Here you find 9 crystals of space group R3m with their minimum optical phonon frequency, maximum zone-centre phonon frequency without LO shift, mean nearest-neighbour distance and density, each calculated with SevenNet-0+D3(BJ) in SevenNet 0.13.0.

| crystal | min. optical phonon at Γ (cm⁻¹) | max. phonon at Γ, no LO shift (cm⁻¹) | mean nearest-neighbour distance (Å) | density (g/cm³) |
|---|---|---|---|---|
| In2BiSbTe6 | 14 | 162.0 | 3.00 | 7.1 |
| Bi3SbS6 | 16 | 262.2 | 2.76 | 6.3 |
| Sc2Sb2Te5Se | 16 | 219.1 | 2.90 | 6.0 |
| Mg2Sn3O5 | -31 | 529.1 | 2.09 | 5.2 |
| MgZn6O7 | 41 | 596.9 | 1.99 | 5.2 |
| InAlSb2 | 45 | 289.4 | 2.71 | 5.0 |
| Mg2Zn2CdO5 | 42 | 613.6 | 2.00 | 4.8 |
| Si6SnC7 | 77 | 863.7 | 1.90 | 4.0 |
| Mg2Zn3Cd2S7 | 28 | 348.0 | 2.38 | 3.8 |

The density is highest for In2BiSbTe6, at 7.1 g/cm³, and lowest for Mg2Zn3Cd2S7, at 3.8 g/cm³. You can see a tendency for the density to be lower where the maximum zone-centre phonon frequency without LO shift is higher. MgZn6O7 does not fit this tendency: its maximum zone-centre phonon frequency without LO shift is higher than that of Mg2Zn3Cd2S7 (596.9 cm⁻¹ against 348.0 cm⁻¹), yet its density is higher, 5.2 g/cm³ against 3.8 g/cm³.

The table reports imaginary phonon frequencies with a minus sign. When a mode has an imaginary frequency, the structure is not stable as given.